## Computed substitution energy and maximum gap near the Fermi level of point defects in crystals that contain oxygen

For 20 point defects in crystals that contain oxygen, the table gives the substitution energy and maximum gap near the Fermi level as calculated with PBE. The calculations were run in Quantum ESPRESSO.

| crystal | crystal structure | defect | substitution energy (eV) | max. gap near the Fermi level (eV) |
|---|---|---|---|---|
| Al3GaO6 | R3 | Si-doped, cell of 40 atoms | 1.5 | 4.4 |
| BaLaGaO4 | P2_12_12_1 | Al-doped, cell of 28 atoms | -2.8 | 4.0 |
| Ba3Zr2HfO9 | P4/mmm | K-doped, cell of 30 atoms | 4.1 | 3.3 |
| Li2TaNbO6 | R3 | N-doped, cell of 40 atoms | 5.3 | 2.7 |
| HgSO4 | – | Al-doped, sheet, cell of 24 atoms | -5.4 | 2.6 |
| AlInO3 | R32 | Sc-doped, cell of 40 atoms | -5.0 | 2.6 |
| AlGaO3 | R3c | Hg-doped, cell of 40 atoms | 6.2 | 2.6 |
| CaPtB2O6 | R-3 | Ga-doped, cell of 40 atoms | -2.5 | 2.2 |
| Ga4GeO8 | C2/m | Si-doped, cell of 26 atoms | -0.4 | 1.9 |
| AlGaIn2O6 | P-6m2 | Zr-doped, cell of 30 atoms | -3.7 | 1.9 |
| KNaTa2O6 | P4/mmm | W-doped, cell of 30 atoms | 2.9 | 1.8 |
| TiGeO4 | Cmmm | Sc-doped, cell of 24 atoms | 1.2 | 1.6 |
| ZnHgC2O6 | R-3 | Ag-doped, cell of 40 atoms | 0.8 | 1.6 |
| SiGeO4 | P2_12_12 | Bi-doped, cell of 24 atoms | 4.6 | 1.5 |
| NaNbO3 | R3c | N-doped, cell of 30 atoms | 5.1 | 1.4 |
| Zr2SeO3 | Pmm2 | Nb-doped, cell of 24 atoms | 2.2 | 1.3 |
| GaIn3O6 | R3 | Al-doped, cell of 40 atoms | -2.7 | 1.3 |
| MgTi2MnO6 | R3 | Sc-doped, cell of 40 atoms | -0.2 | 1.1 |
| MgZnGeO4 | Imma | Au-doped, cell of 28 atoms | 4.7 | 0.5 |
| SiSn3O8 | Cmmm | Cl-doped, cell of 24 atoms | 3.5 | 0.5 |

I don't see a clear connection between the substitution energy and the maximum gap near the Fermi level in these results. On average, the substitution energy is -3.8 eV for the 3 crystals that contain indium and 1.8 eV for the remaining ones.

The defects are neutral, and their energies are for atoms exchanged with the pure elements.